For this part of the report we calculated the mean nearest-neighbour distance, shear modulus and bulk modulus of 17 crystals of three elements using PET-OMat-S+D3(BJ) in UPET, and the results are collected in the table.

| crystal | mean nearest-neighbour distance (Å) | shear modulus (GPa) | bulk modulus (GPa) |
|---|---|---|---|
| MnZnTe2 (Cm) | 2.66 | 12 | 44 |
| Mg2AsBr (R3m) | 2.56 | 10 | 29 |
| BiSbS2 (P3m1) | 2.78 | 19 | 39 |
| HgZnTe2 (R3m) | 2.71 | 16 | 43 |
| Ga5AsP4 (Imm2) | 2.37 | 48 | 78 |
| ScAl5N6 (C2/m) | 2.00 | 190 | 266 |
| MgPb3I8 (P2/m) | 3.10 | 7 | 14 |
| Be2BiI (P3m1) | 2.47 | 14 | 25 |
| HfSnS4 (Imma) | 2.55 | 26 | 43 |
| PtSn2S6 (P-3m1) | 2.52 | 26 | 42 |
| Ga4Te3S (P3m1) | 2.53 | 16 | 25 |
| Cd2AsI (R3m) | 2.68 | 7 | 26 |
| In2AsP (P3m1) | 2.58 | 27 | 58 |
| Ga2InSb3 (C222) | 2.69 | 23 | 46 |
| NbGaO4 (I-4m2) | 1.98 | 41 | 170 |
| B4AsP3 (R3m) | 1.96 | 144 | 151 |
| Sc3Al2N5 (Immm) | 2.10 | 160 | 225 |

Most of the time, the crystals whose mean nearest-neighbour distance is larger are the ones whose shear modulus is lower. One case that goes against this is BiSbS2 compared with Mg2AsBr. With a mean nearest-neighbour distance of 2.78 Å against 2.56 Å, BiSbS2 has the larger mean nearest-neighbour distance, but its shear modulus of 19 GPa is higher than the 10 GPa of Mg2AsBr. Of all the crystals in the table, MgPb3I8 has the largest mean nearest-neighbour distance (3.10 Å) and B4AsP3 the smallest (1.96 Å).